## Calculated effective hole mass and effective electron mass of crystals of three elements

The table lists the effective hole mass and effective electron mass of 10 crystals of three elements, calculated with r2SCAN in VASP.

```
crystal   structure  hole mass (mₑ)  electron mass (mₑ)
B3AsO6           C2            3.32                 1.3
Na3V6N11       P4bm            1.66                 1.6
SrGe6N8        Imm2            1.35                 0.9
SiGeS4          I-4            1.21                 0.9
MgZn3O4        Amm2            0.74                 0.3
ZnPbS2         P3m1            0.60                 0.5
Lu2SnTe       I-42d            0.54                 1.0
Al2CS         P-4m2            0.49                 0.3
Sr4H7F        P-43m            0.48                 0.6
BaLiAs        P-6m2            0.24                 0.2
```

The largest effective electron mass belongs to Na3V6N11 (1.6 mₑ), the smallest to BaLiAs (0.2 mₑ). Ranking the crystals by effective hole mass and by effective electron mass gives broadly similar orders, with a larger effective hole mass usually meaning a larger effective electron mass. Counter to this tendency, the effective electron mass of MgZn3O4 (0.3 mₑ) is smaller than that of Sr4H7F (0.6 mₑ), even though the effective hole mass of MgZn3O4 is larger (0.74 mₑ vs 0.48 mₑ).